Ionisation energy and minimum direct gap in films with (11-20) faces

This table gives ionisation energy and minimum direct gap for 13 films with (11-20) faces, all values calculated with rSCAN in VASP 6.6.1. Structural relaxation preceded the calculations and was done with r2SCAN.

| crystal | crystal structure | film | ionisation energy (eV) | minimum direct gap (eV) |
|---|---|---|---|---|
| NaSbO3(11-20) | R-3 | 10.7 Å | 7.4 | 2.66 |
| GaAlN2(11-20) | P3m1 | 4.7 Å | 5.7 | 1.93 |
| HgCdTe2(11-20) | P3m1 | 4.6 Å | 5.6 | 2.18 |
| B2PN(11-20) | R3m | 5.8 Å | 5.6 | 1.46 |
| GaInP2(11-20) | R3m | 6.0 Å | 5.6 | 0.95 |
| InAlSb2(11-20) | P3m1 | 4.5 Å | 5.5 | 1.70 |
| Al4GaSb2As3(11-20) | R3m | 8.3 Å | 5.3 | 1.53 |
| NaBiS2(11-20) | R-3m | 4.1 Å | 5.1 | 2.83 |
| AlBN2(11-20) | R3m | 4.3 Å | 5.0 | 1.58 |
| NaYS2(11-20) | R-3m | 5.9 Å | 4.8 | 2.01 |
| ScAlN2(11-20) | R3m | 8.2 Å | 4.4 | 2.20 |
| CsLiS(11-20) | P6_3/mmc | 8.5 Å | 3.8 | 2.53 |
| Ca2BrN(11-20) | R-3m | 5.5 Å | 3.0 | 0.89 |

Here ionisation energy gives no clear indication of minimum direct gap. NaBiS2(11-20) has the largest minimum direct gap in the table, at 2.83 eV, and Ca2BrN(11-20) the smallest, at 0.89 eV. The ionisation energy of GaAlN2(11-20) (5.7 eV) is close to that of GaInP2(11-20) (5.6 eV), while the minimum direct gap is 1.93 eV and 0.95 eV respectively.